**Maximum gap near the Fermi level and substitution energy of antimony-doped crystals that contain oxygen**

For 11 antimony-doped crystals that contain oxygen, the table gives the maximum gap near the Fermi level and substitution energy that PBE calculations in GPAW yield.

| crystal | crystal structure | defect | max. gap near the Fermi level (eV) | substitution energy (eV) |
|---|---|---|---|---|
| MgAl2O4 | spinel | Sb-doped, cell of 28 atoms | 2.128 | 8.10 |
| TiMnO3 | R-3 | Sb-doped, cell of 40 atoms | 0.425 | 6.29 |
| MgZnO2 | P3m1 | Sb-doped, cell of 32 atoms | 1.015 | 5.47 |
| MgZn2O3 | Cmc2_1 | Sb-doped, cell of 24 atoms | 1.411 | 5.20 |
| CaCeZr2O7 | Imma | Sb-doped, cell of 44 atoms | 1.553 | 5.14 |
| BaTiFe2O6 | R3 | Sb-doped, cell of 40 atoms | 0.790 | 5.02 |
| SiGeN2O | P2_1 | Sb-doped, cell of 30 atoms | 1.480 | 2.93 |
| CdSO4 | Pmn2_1 | Sb-doped, cell of 24 atoms | 3.115 | 2.59 |
| LaCuSO | P4/nmm | Sb-doped, cell of 32 atoms | 1.376 | 2.13 |
| SnSiO4 | P2 | Sb-doped, cell of 36 atoms | 1.615 | 1.38 |
| Ba2ZrSnO6 | P4/mmm | Sb-doped, cell of 40 atoms | 1.372 | 1.37 |

We find no clear pattern between the maximum gap near the Fermi level and the substitution energy in these crystals. Of all entries, Sb-doped CdSO4 has the largest maximum gap near the Fermi level, at 3.115 eV, and Sb-doped TiMnO3 the smallest maximum gap near the Fermi level, at 0.425 eV. Neutral defects are considered throughout, and the energies use the pure elements as the reservoir for exchanged atoms.